For 12 films that contain tin we have calculated the surface energy, mean nearest-neighbour distance and work function with PBE, and the runs were done in GPAW 26.7.0. The results are tabulated below.

| crystal | crystal structure | film | surface energy (J/m²) | mean nearest-neighbour distance (Å) | work function (eV) |
|---|---|---|---|---|---|
| TiSnAs2Te2(100) | Imm2 | 7.3 Å | 0.2 | 2.67 | 4.58 |
| InSn(010) | C2/m | 8.5 Å | 0.3 | 3.05 | 3.77 |
| Ga3Sn(010) | Cm | 5.2 Å | 0.4 | 2.62 | 4.34 |
| SnSb(110) | P4/mmm | 8.7 Å | 0.4 | 2.94 | 3.98 |
| Ge2SnPb(11-20) | R3m | 6.7 Å | 0.5 | 2.75 | 4.65 |
| GeSnC2(11-20) | R3m | 5.1 Å | 0.7 | 1.75 | 4.40 |
| Cu2AgSn(010) | P2_1/m | 9.0 Å | 0.7 | 2.67 | 4.48 |
| CuPtSn2(010) | Pnnm | 7.1 Å | 0.8 | 2.65 | 4.10 |
| ZnSnN2(11-20) | P-6m2 | 5.5 Å | 0.9 | 2.07 | 4.65 |
| Pd3Sn(111) | Cu3Au type | 9.3 Å | 1.1 | 2.82 | 4.72 |
| IrSn(11-20) | NiAs type | 4.0 Å | 1.4 | 2.59 | 4.59 |
| Si2SnO6(001) | C2/c | 7.7 Å | 1.8 | 1.68 | 7.43 |

Where the surface energy is higher, the work function is mostly larger as well, though not in every case. It does not hold for CuPtSn2(010) against TiSnAs2Te2(100): surface energy 0.8 J/m² against 0.2 J/m², but work function 4.10 eV against 4.58 eV, so the work function of CuPtSn2(010) is smaller. The largest work function in the table belongs to Si2SnO6(001) (7.43 eV), and the smallest to InSn(010) (3.77 eV).